Films that contain oxygen compared by band gap, ionisation energy and electron affinity

The table below lists the band gap, ionisation energy and electron affinity of 7 films that contain oxygen. All values were calculated with RPBE+D3 in GPAW 26.7.0. Before these calculations, the crystal structures had been relaxed with a different method, PBE.

| crystal | crystal structure | film | band gap (eV) | ionisation energy (eV) | electron affinity (eV) |
|---|---|---|---|---|---|
| SiO2(0001) | P3_221 | 7.4 Å | 3.7 | 8.329 | 4.7 |
| Ga2O3(100) | – | 12 Å, Ga at the surface | 2.1 | 6.866 | 4.8 |
| Ga3InO6(100) | – | 12 Å, In at the surface | 2.1 | 6.576 | 4.5 |
| ZnBeO2(110) | I-42d | 9.1 Å | 2.7 | 6.146 | 3.5 |
| Zn3CdO4(11-20) | P3m1 | 8.4 Å | 1.0 | 5.728 | 4.7 |
| CdO(110) | zinc blende | 10.9 Å | 0.5 | 5.558 | 5.0 |
| MgZnO2(10-10) | R-3m | 5.3 Å | 1.2 | 4.741 | 3.6 |

Of all the crystals in the table, SiO2(0001) has the largest band gap, 3.7 eV, and CdO(110) has the smallest, 0.5 eV. There is a tendency here: a larger band gap usually goes along with a higher ionisation energy. ZnBeO2(110) and Ga2O3(100) go against this. With 2.7 eV, ZnBeO2(110) has the larger band gap (for Ga2O3(100) it is 2.1 eV), but the ionisation energy of ZnBeO2(110), 6.146 eV, is lower than that of Ga2O3(100), 6.866 eV.